Table of formation energy and density for crystals that contain nitrogen

In the table, 15 crystals that contain nitrogen are given with their formation energy and density, which were obtained from rev-vdW-DF2 calculations in CP2K. Mean atomic masses are taken from the formulas and are not results of the calculations.

```json
[
  {"crystal": "CaYH2N", "structure": "P-6m2", "formation energy (eV/atom)": -0.3775, "mean atomic mass (u)": 29.00, "density (g/cm³)": 2.27},
  {"crystal": "ScN", "structure": "rock salt", "formation energy (eV/atom)": -2.2171, "mean atomic mass (u)": 29.48, "density (g/cm³)": 4.31},
  {"crystal": "YSc3Al2N6", "structure": "Cm", "formation energy (eV/atom)": -1.7494, "mean atomic mass (u)": 30.15, "density (g/cm³)": 4.41},
  {"crystal": "Al3InSb3N", "structure": "R3m", "formation energy (eV/atom)": -0.1405, "mean atomic mass (u)": 71.88, "density (g/cm³)": 4.72},
  {"crystal": "YSc2N3", "structure": "Immm", "formation energy (eV/atom)": -2.0718, "mean atomic mass (u)": 36.81, "density (g/cm³)": 4.89},
  {"crystal": "Ti4CN2", "structure": "I4/mmm", "formation energy (eV/atom)": -1.4929, "mean atomic mass (u)": 33.07, "density (g/cm³)": 5.00},
  {"crystal": "Al2Ga3InN6", "structure": "P31m", "formation energy (eV/atom)": -0.8396, "mean atomic mass (u)": 38.50, "density (g/cm³)": 5.34},
  {"crystal": "ScInN2", "structure": "Cmmm", "formation energy (eV/atom)": -0.9566, "mean atomic mass (u)": 46.95, "density (g/cm³)": 6.36},
  {"crystal": "Zr2HfN3", "structure": "P-3m1", "formation energy (eV/atom)": -2.0672, "mean atomic mass (u)": 67.16, "density (g/cm³)": 9.44},
  {"crystal": "ZrTaNb2N4", "structure": "P-6m2", "formation energy (eV/atom)": -1.4930, "mean atomic mass (u)": 64.25, "density (g/cm³)": 9.69},
  {"crystal": "TaVN2", "structure": "P-6", "formation energy (eV/atom)": -1.3403, "mean atomic mass (u)": 64.98, "density (g/cm³)": 10.43},
  {"crystal": "HfNbCN", "structure": "P3m1", "formation energy (eV/atom)": -1.2846, "mean atomic mass (u)": 74.35, "density (g/cm³)": 10.88},
  {"crystal": "Ta5NbN6", "structure": "Pmm2", "formation energy (eV/atom)": -1.4651, "mean atomic mass (u)": 90.14, "density (g/cm³)": 13.92},
  {"crystal": "Ta5MoN6", "structure": "Pmm2", "formation energy (eV/atom)": -1.3183, "mean atomic mass (u)": 90.40, "density (g/cm³)": 14.12},
  {"crystal": "WN", "structure": "NiAs type", "formation energy (eV/atom)": -0.4705, "mean atomic mass (u)": 98.92, "density (g/cm³)": 16.33}
]
```

Crystals with a higher mean atomic mass tend to have a higher density as well. An exception is found for Al3InSb3N and ScInN2: the mean atomic mass of Al3InSb3N is higher (71.88 u against 46.95 u), yet its density is lower (4.72 g/cm³ against 6.36 g/cm³). For Al3InSb3N and ScInN2, the ordering in density is set by the volume per atom. The atoms of Al3InSb3N take up more room (25.3 Å³ against 12.3 Å³), and this outweighs their higher mass, since density is the ratio of the two. Among the listed crystals, the density is highest for WN, at 16.33 g/cm³, and lowest for CaYH2N, at 2.27 g/cm³. Averaged over the 3 crystals that contain yttrium, the density is 3.86 g/cm³. For the remaining crystals, the average is 9.21 g/cm³.